We calculated the minimum direct gap, ionisation energy and electron affinity of 6 films with (11-20) faces with WC, using GPAW, and collect the results in the table below. Structural relaxation had been carried out separately with HSE06 before the properties were computed.

| crystal | crystal structure | film | minimum direct gap (eV) | ionisation energy (eV) | electron affinity (eV) |
|---|---|---|---|---|---|
| GaBiTeO6(11-20) | P312 | 10.4 Å | 2.32 | 6.95 | 4.75 |
| GaSiO3(11-20) | P-31m | 9.4 Å | 3.25 | 7.32 | 4.07 |
| CsIBr2(11-20) | R-3m | 12.8 Å | 2.06 | 5.91 | 3.97 |
| MgZn2P2(11-20) | P-3m1 | 3.9 Å | 1.42 | 5.07 | 3.65 |
| MgSnPbSe3(11-20) | P3m1 | 8.3 Å | 1.53 | 4.82 | 3.54 |
| AlBPN(11-20) | P3m1 | 6.3 Å | 1.86 | 5.32 | 3.46 |

A larger electron affinity is, for most of the crystals, accompanied by a higher ionisation energy. For GaBiTeO6(11-20) and GaSiO3(11-20) the trend is reversed: GaBiTeO6(11-20) has the larger electron affinity of the two (4.75 eV against 4.07 eV), while its ionisation energy is lower (6.95 eV against 7.32 eV).